# Crystals that contain tantalum: density of states near the Fermi level and volume per atom

Below are 11 crystals that contain tantalum with their density of states near the Fermi level and volume per atom, all computed at the SCAN level using VASP.

```
crystal,DOS within 0.2 eV of the Fermi level (states/eV per atom),volume per atom (Å³)
TaSi2 (P6_422),0.3,14.3
TaNb2VN4 (R3m),0.6,10.4
Ta3C2 (R3m),0.4,12.6
Ti2TaAl6 (C222),1.0,16.4
TaPt2 (I4/mmm),0.4,15.7
TaNiGe2 (I4/mmm),0.8,14.5
TiTaC (P-3m1),0.8,13.3
Ta2SiC (Pmm2),0.5,14.2
TaSiC2 (P3m1),0.5,12.2
TaSi2 (P6_222),0.3,14.3
TaAl2Ni (I4/mmm),0.7,14.2
```

In this set, the volume per atom is largest for Ti2TaAl6 (16.4 Å³) and smallest for TaNb2VN4 (10.4 Å³). No clear link between volume per atom and density of states near the Fermi level appears in these data.